## Calculated elastic constant C33, lattice parameter a, elastic constant C44 and formation energy of crystals of space group P-3m1 that contain phosphorus

Calculated with SevenNet-0 in SevenNet 0.13.0, the elastic constant C33, lattice parameter a, elastic constant C44 and formation energy of 10 crystals of space group P-3m1 that contain phosphorus are set out below.

| crystal | C33 (GPa) | a (Å) | C44 (GPa) | formation energy (eV/atom) |
|---|---|---|---|---|
| Mg3P2 | 101.2 | 4.142 | 29 | -0.638 |
| TaNb2P3 | 193.2 | 3.512 | 43 | -0.859 |
| CoNiAsP | 184.8 | 3.484 | 38 | -0.423 |
| CoNiP2 | 234.1 | 3.423 | 46 | -0.517 |
| TaNbP2 | 246.8 | 3.402 | 65 | -0.905 |
| Hf2PC | 294.2 | 3.361 | 81 | -1.063 |
| Nb4BP2C | 316.5 | 3.357 | 91 | -0.852 |
| Mo4BP2C | 366.1 | 3.224 | 85 | -0.525 |
| AlMo4P2C | 316.7 | 3.152 | 50 | -0.382 |
| GaMo4P2C | 351.5 | 3.151 | 62 | -0.362 |

The values of elastic constant C33 span the interval between Mg3P2, with 101.2 GPa, and Mo4BP2C, with 366.1 GPa. The elastic constants C33 and lattice parameters a broadly run in opposite directions: crystals with a higher elastic constant C33 mostly show a smaller lattice parameter a. One departure from the tendency involves TaNb2P3 and CoNiAsP. Although TaNb2P3 has the higher elastic constant C33 of the two, at 193.2 GPa against 184.8 GPa, its lattice parameter a of 3.512 Å is larger than the 3.484 Å of CoNiAsP. For the 5 crystals that contain carbon, the elastic constant C33 averages 329.0 GPa. The remaining entries average 192.0 GPa.